# Crystals of space group P6_3/mmc: density, volume per atom and density of states near the Fermi level

Below are 12 crystals of space group P6_3/mmc with their density, volume per atom and density of states near the Fermi level. I computed every value in VASP 6.6.1 at the LDA level.

| crystal | density (g/cm³) | volume per atom (Å³) | DOS within 0.2 eV of the Fermi level (states/eV per atom) |
|---|---|---|---|
| InAuO2 | 10.03 | 14.230 | 0.1 |
| HfP | 10.11 | 17.207 | 0.2 |
| Al3Ir | 8.07 | 14.057 | 0.3 |
| LiHg3 | 13.01 | 19.417 | 0.3 |
| NiMoP2 | 6.95 | 12.937 | 0.3 |
| Hf2SnC | 12.20 | 16.589 | 0.3 |
| Pt2Si | 15.98 | 14.484 | 0.4 |
| Hf2S | 11.69 | 18.417 | 0.4 |
| Pd2Ge | 11.05 | 14.300 | 0.5 |
| ZrNi2Sb | 9.04 | 15.166 | 0.7 |
| CoGe | 7.05 | 15.500 | 0.9 |
| VP | 5.18 | 13.134 | 1.0 |

The density ranges from 5.18 g/cm³ for VP up to 15.98 g/cm³ for Pt2Si. Crystals with a larger volume per atom mostly have a higher density as well.

This does not hold for HfP and Pt2Si: HfP has the larger volume per atom of the two, 17.207 Å³ against 14.484 Å³, and still the lower density, 10.11 g/cm³ against 15.98 g/cm³. I compute density as the mean atomic mass over the volume per atom. For a mass in u and a volume in Å³, the factor 1.6605 converts the result to g/cm³. Of the crystals in the table, 3 contain phosphorus. Their mean density is 7.41 g/cm³, while the others average 10.90 g/cm³. Although Pt2Si (14.484 Å³) and Pd2Ge (14.300 Å³) are close in volume per atom, their density differs clearly, with 15.98 g/cm³ for Pt2Si against 11.05 g/cm³ for Pd2Ge.